A table of crystals of two elements and their product of resistivity and mean free path, mean nearest-neighbour distance, density of states at the Fermi level and transverse speed of sound

This table collects 6 crystals of two elements together with their product of resistivity and mean free path, mean nearest-neighbour distance, density of states at the Fermi level and transverse speed of sound. The values come from calculations with PBE, run in Quantum ESPRESSO 7.5.

| crystal | structure | resistivity × mean free path (×10⁻¹⁶ Ω m²) | mean nearest-neighbour distance (Å) | DOS at the Fermi level (states/eV per atom) | transverse speed of sound (km/s) |
|---|---|---|---|---|---|
| YP | rock salt | 66.10 | 2.8343 | 0.10 | 3.69 |
| TaC | rock salt | 7.05 | 2.2379 | 0.32 | 3.91 |
| ZrN | rock salt | 6.69 | 2.2971 | 0.34 | 4.53 |
| ZrC | rock salt | 31.73 | 2.3536 | 0.15 | 4.99 |
| NbN | WC type | 63.22 | 2.2350 | 0.11 | 5.13 |
| TiN | rock salt | 6.05 | 2.1236 | 0.43 | 5.85 |

There is a tendency here: a larger mean nearest-neighbour distance usually goes along with a lower transverse speed of sound. The trend is not followed by ZrC and TaC. The mean nearest-neighbour distance of ZrC is larger (2.3536 Å, against 2.2379 Å for TaC), while the transverse speed of sound of ZrC, at 4.99 km/s, is higher than the 3.91 km/s of TaC. If you take only the 3 crystals that contain nitrogen, their transverse speed of sound averages 5.17 km/s, compared with 4.20 km/s for the rest.